Below are the formation energy, volume per atom and density of 8 crystals of three elements. We calculated them with PBE, using Quantum ESPRESSO 7.5. Mean atomic mass comes from the chemical formula alone. No calculation was needed for it.

```
crystal   structure  formation energy (eV/atom)  volume per atom (Å³)  mean atomic mass (u)  density (g/cm³)
LiV2O4       spinel                       -2.33                 10.07                  24.7              4.1
Ga4Sb3P       P-43m                       -0.18                 27.55                  84.4              5.1
Cd3Te2Se       Imm2                       -0.50                 34.10                 111.9              5.4
Zr2Si3Ge       C2/m                       -0.65                 17.20                  56.6              5.5
Cd4PbSe5       Imm2                       -0.56                 31.79                 105.2              5.5
Zn5CuO6        P3m1                       -1.23                 12.24                  40.5              5.5
HfWO5        Pmn2_1                       -2.61                 14.64                  63.2              7.2
Ta5NbC6        Pmmm                       -0.66                 11.21                  89.1             13.2
```

Crystals with a higher formation energy tend to have a larger volume per atom as well. The rule is not strict. Ta5NbC6 is an exception. Its formation energy is higher than that of HfWO5 (-0.66 eV/atom against -2.61 eV/atom). Yet its volume per atom is smaller: 11.21 Å³ against 14.64 Å³. Cd3Te2Se has the largest volume per atom in the table, at 34.10 Å³. LiV2O4 has the smallest volume per atom, at 10.07 Å³.